**On the density, formation energy, density of states near the Fermi level and volume per atom of crystals of space group P6/mmm that contain aluminium**

The following table gives calculated values of the density, formation energy, density of states near the Fermi level and volume per atom for 10 crystals of space group P6/mmm that contain aluminium. All calculations were carried out with r2SCAN in the unnamed code.

| crystal | density (g/cm³) | formation energy (eV/atom) | DOS within 0.2 eV of the Fermi level (states/eV per atom) | volume per atom (Å³) |
|---|---|---|---|---|
| Nb4Al3 | 6.405 | -0.3407 | 0.847 | 16.76 |
| Ta4Al3 | 11.536 | -0.2552 | 0.727 | 16.55 |
| Al3Mo4 | 7.421 | -0.1587 | 0.548 | 14.86 |
| Ti4Al3 | 3.997 | -0.4095 | 0.532 | 16.17 |
| Al2Mo | 5.547 | -0.1747 | 0.514 | 14.96 |
| LaAl2 | 4.348 | -0.5047 | 0.513 | 24.56 |
| LaAl3Pd2 | 6.446 | -0.8847 | 0.431 | 18.58 |
| AlP2 | 3.187 | 0.5027 | 0.369 | 15.45 |
| ThAl2 | 6.752 | -0.5080 | 0.205 | 23.45 |
| AlB2 | 3.184 | -0.0460 | 0.116 | 8.45 |

Of all the crystals listed, LaAl2 had the largest volume per atom and AlB2 the smallest. As a tendency, the volume per atom decreased across the table as the formation energy increased. One exception was LaAl2: its formation energy was higher than that of LaAl3Pd2 (-0.5047 eV/atom against -0.8847 eV/atom), yet its volume per atom, 24.56 Å³, was larger than the 18.58 Å³ of LaAl3Pd2.